The table lists mean nearest-neighbour distance, density and formation energy for 7 crystals that contain rubidium. All values were calculated with PET-MAD-S 1.6 in UPET.

| crystal | mean nearest-neighbour distance (Å) | density (g/cm³) | formation energy (eV/atom) |
|---|---|---|---|
| Rb2CuBiCl6 (P4/mmm) | 2.740 | 3.724 | -1.439 |
| RbLaS2 (R-3m) | 3.033 | 3.907 | -2.237 |
| CsRbF2 (R-3m) | 2.878 | 4.320 | -2.884 |
| Rb2GaAuBr6 (Fm-3m) | 2.843 | 4.937 | -1.260 |
| Rb2PtC2 (P-3m1) | 2.154 | 5.020 | -0.191 |
| RbPbI3 (Cmcm) | 3.324 | 5.037 | -1.324 |
| CsRb3Au4 (Im-3m) | 3.571 | 6.973 | -0.296 |

A higher density mostly goes with a higher formation energy. CsRbF2 and Rb2CuBiCl6 break the trend. The density is higher for CsRbF2 (4.320 g/cm³) than for Rb2CuBiCl6 (3.724 g/cm³). The formation energy is lower for CsRbF2 (-2.884 eV/atom) than for Rb2CuBiCl6 (-1.439 eV/atom). Compare Rb2PtC2 and RbPbI3. The density is 5.020 g/cm³ and 5.037 g/cm³, nearly equal. The formation energy is -0.191 eV/atom and -1.324 eV/atom, clearly different. Rb2PtC2 has the highest formation energy in the table, -0.191 eV/atom. The lowest formation energy belongs to CsRbF2, with -2.884 eV/atom.